For 9 crystals of space group I4/mmm the basal-plane phonon-limited resistivity at 300 K and product of resistivity and mean free path were computed with r2SCAN, using the unnamed plane-wave code, and the results are listed below.

```
crystal	basal-plane phonon-limited resistivity at 300 K (μΩ cm)	resistivity × mean free path (×10⁻¹⁶ Ω m²)
NiCu3	2.5	8.2
CuAg2	2.5	8.3
Cu3Pt	2.9	9.6
AgAu3	3.4	9.7
W2Mo3	5.7	7.5
Al3Ag	5.8	6.7
PdPt3	13.0	4.7
Zr3C2N	15.7	14.1
CaCo2Ge2	17.4	18.2
```

For these crystals, knowing the product of resistivity and mean free path does not help much in guessing the basal-plane phonon-limited resistivity at 300 K. At the top end of the product of resistivity and mean free path column sits CaCo2Ge2 with 18.2 ×10⁻¹⁶ Ω m². At the bottom end sits PdPt3 with 4.7 ×10⁻¹⁶ Ω m².